Point defects in crystals that contain germanium, substitution energy and maximum gap near the Fermi level from calculation

The substitution energy and maximum gap near the Fermi level of 12 point defects in crystals that contain germanium were calculated with PBE in Quantum ESPRESSO 7.5 and are tabulated below.

```
crystal    crystal structure                            defect  substitution energy (eV)  max. gap near the Fermi level (eV)
GeSnO4                  P2/c        Al-doped, cell of 24 atoms                    −1.698                                 1.5
GeSiC2                   R3m        Al-doped, cell of 28 atoms                     0.200                                 0.2
SiGe                      Pm         P-doped, cell of 32 atoms                     0.371                                 0.2
GeSnTeS                  R3m        Sb-doped, cell of 28 atoms                     1.250                                 0.4
TiGeO4                  Cmmm        Nb-doped, cell of 24 atoms                     1.270                                 1.2
GeS                        –  I-doped, sheet, cell of 32 atoms                     1.488                                 1.5
Ge3N4                  I-43d         C-doped, cell of 28 atoms                     2.054                                 0.9
Zn2GeSnN4                 Pc        Sb-doped, cell of 32 atoms                     2.507                                 0.5
Si5GeN8                  I-4         C-doped, cell of 28 atoms                     2.757                                 2.0
Zr3GeO8                I-42m        Nb-doped, cell of 24 atoms                     3.216                                 3.2
Si2GeN4                   P1        Sb-doped, cell of 28 atoms                     3.962                                 1.9
Si3Ge3N8                 P-6        Sb-doped, cell of 28 atoms                     3.988                                 1.8
```

Of the crystals listed, Sb-doped Si3Ge3N8 has the highest substitution energy (3.988 eV) and Al-doped GeSnO4 the lowest substitution energy (−1.698 eV). A larger maximum gap near the Fermi level tends to go with a higher substitution energy. Although the maximum gap near the Fermi level of Al-doped GeSnO4 is larger than that of Sb-doped Zn2GeSnN4 (1.5 eV against 0.5 eV), its substitution energy is lower (−1.698 eV against 2.507 eV). The comparison of C-doped Si5GeN8 with Sb-doped Si3Ge3N8 also runs counter to the tendency. The maximum gap near the Fermi level of C-doped Si5GeN8 is larger (2.0 eV against 1.8 eV), while its substitution energy (2.757 eV) is lower than that of Sb-doped Si3Ge3N8 (3.988 eV). For the 5 crystals that contain nitrogen, the mean substitution energy is 3.054 eV, against 0.871 eV for the others.

The energies refer to neutral defects and to the exchange of atoms with the pure elements.